Computed refractive index, Poisson's ratio and elastic constant C44 for crystals that contain barium

For 8 crystals that contain barium, we calculated the refractive index, Poisson's ratio and elastic constant C44 with r2SCAN, using the unnamed code, and the results are collected in the table below.

```
crystal           structure  long-wavelength refractive index  Poisson's ratio  C44 (GPa)
BaO2                 I4/mmm                             1.832             0.28      31.27
BaO               NiAs type                             2.044             0.32      23.77
BaSnO3     cubic perovskite                             2.085             0.23     104.26
BaS               rock salt                             2.092             0.26      19.10
BaZrO3     cubic perovskite                             2.117             0.24      90.92
BaTe              rock salt                             2.303             0.25      12.10
BaSrTi2O6             Fm-3m                             2.418             0.23     128.07
BaTiO3     cubic perovskite                             2.458             0.23     132.87
```

Among these crystals, BaTiO3 has the highest refractive index at 2.458, while BaO2 has the lowest at 1.832. There is a broad tendency for the refractive index to be lower in crystals whose Poisson's ratio is higher. An exception is BaTe: its Poisson's ratio is higher than that of BaSnO3 (0.25 against 0.23), yet its refractive index is higher (2.303 against 2.085).